The table below lists the distance to the site's neighbours, maximum gap near the Fermi level and change in volume per atom of 7 tungsten-doped crystals, calculated with PBE+D3(BJ) in VASP.

| crystal | crystal structure | defect | mean distance to neighbours (Å) | max. gap near the Fermi level (eV) | change in volume (%) |
|---|---|---|---|---|---|
| MoS2 | P6_3/mmc | W-doped, cell of 24 atoms | 2.4007 | 0.780 | 0.13 |
| Mo2TeSe3 | P3m1 | W-doped, cell of 24 atoms | 2.5409 | 0.594 | 0.13 |
| Mo2SeS3 | C2/m | W-doped, cell of 24 atoms | 2.4418 | 0.723 | 0.12 |
| MoTeS | P6_3mc | W-doped, cell of 24 atoms | 2.5672 | 0.388 | 0.10 |
| Mo2Se3S | P3m1 | W-doped, cell of 24 atoms | 2.5254 | 0.682 | 0.09 |
| MoTeSe | P-6m2 | W-doped, cell of 24 atoms | 2.7056 | 0.602 | 0.07 |
| MoSeS | P-3m1 | W-doped, cell of 36 atoms | 2.4124 | 0.680 | 0.06 |

A larger maximum gap near the Fermi level mostly goes together with a smaller distance to the site's neighbours in this table. A counterexample is given by W-doped Mo2SeS3 and W-doped MoSeS. Although W-doped Mo2SeS3 has the larger maximum gap near the Fermi level (0.723 eV against 0.680 eV), a larger distance to the site's neighbours is obtained for it (2.4418 Å against 2.4124 Å).